### Crystals that contain tin: effective hole mass, density and mean nearest-neighbour distance

Below are effective hole mass, density and mean nearest-neighbour distance for 11 crystals that contain tin. All values come from LAK calculations run in VASP.

```
crystal,structure,hole mass (mₑ),density (g/cm³),mean nearest-neighbour distance (Å)
Si4SnC5,R3m,0.630,4.2,1.905
Si3SnO8,Immm,1.395,5.1,1.801
SnSiO4,P-42_1m,1.599,5.9,1.833
SiGeSn2O8,C2/m,1.443,6.2,1.866
HfSi2SnO8,I-4m2,2.232,6.2,1.706
Na2WSnO6,R-3,3.537,6.3,2.018
TiSn3O8,I-42m,2.069,6.5,1.965
BaSrHfSnO6,F-43m,1.233,7.2,2.239
TaSn2BiO6,R-3,0.605,7.7,2.113
HfSnO3,R3m,0.985,7.9,2.063
ZrTiSnPb3O9,Cm,0.805,8.0,2.086
```

The density ranges from 4.2 g/cm³ for Si4SnC5 to 8.0 g/cm³ for ZrTiSnPb3O9. Density and mean nearest-neighbour distance mostly change together, with higher densities going along with larger mean nearest-neighbour distances. HfSi2SnO8 and Si4SnC5 go against this. HfSi2SnO8 has the higher density (6.2 g/cm³ against 4.2 g/cm³), yet its mean nearest-neighbour distance, 1.706 Å, is smaller than that of Si4SnC5, 1.905 Å. A further case is HfSnO3 against BaSrHfSnO6. Although HfSnO3 has the higher density (7.9 g/cm³ versus 7.2 g/cm³), its mean nearest-neighbour distance is smaller, at 2.063 Å compared with 2.239 Å for BaSrHfSnO6. The 5 crystals that contain silicon have a mean density of 5.5 g/cm³, the others one of 7.3 g/cm³.

Some of these crystals exist only on paper. Calculations like these cannot tell whether each of them can be made.